Calculations with rVV10 in VASP 6.6.1 supplied the maximum atomic spin moment and formation energy shown for the 11 crystals of space group C2/m in this table. The column of mean atomic masses is derived from the formulas and is independent of the calculations.

| crystal | max. spin moment of an atom (μB) | formation energy (eV/atom) | mean atomic mass (u) |
|---|---|---|---|
| MnFeCl4 | 4.4 | -1.0395 | 42.10 |
| MnZnBr2Cl2 | 4.4 | -1.1243 | 58.50 |
| MnPS3 | 4.3 | -0.4706 | 36.42 |
| Zr2MoSe6 | 1.1 | -0.9411 | 83.58 |
| VNi3Te8 | 1.6 | -0.1613 | 103.99 |
| VPtSe2S2 | 1.2 | -0.5175 | 78.01 |
| HfVS4 | 1.1 | -1.2730 | 59.61 |
| CdFeBr4 | 3.5 | -0.8737 | 81.31 |
| MnNiBr2Cl2 | 4.4 | -0.9017 | 57.39 |
| Pt2MoS6 | 1.4 | -0.4415 | 75.39 |
| MnCoBr2Cl2 | 4.4 | -0.8750 | 57.43 |

The maximum atomic spin moment and the mean atomic mass largely move against each other, and a lower mean atomic mass is found mostly among the crystals whose maximum atomic spin moment is larger. Among the crystals that break the pattern are VNi3Te8 and HfVS4, where a larger maximum atomic spin moment for VNi3Te8 (1.6 μB against 1.1 μB) goes with a higher mean atomic mass (103.99 u against 59.61 u). The 5 crystals that contain manganese have a mean maximum atomic spin moment of 4.4 μB, while the remaining ones average 1.6 μB. It should be kept in mind that calculations like these cannot tell whether all of the crystals are realisable, and some have never been made.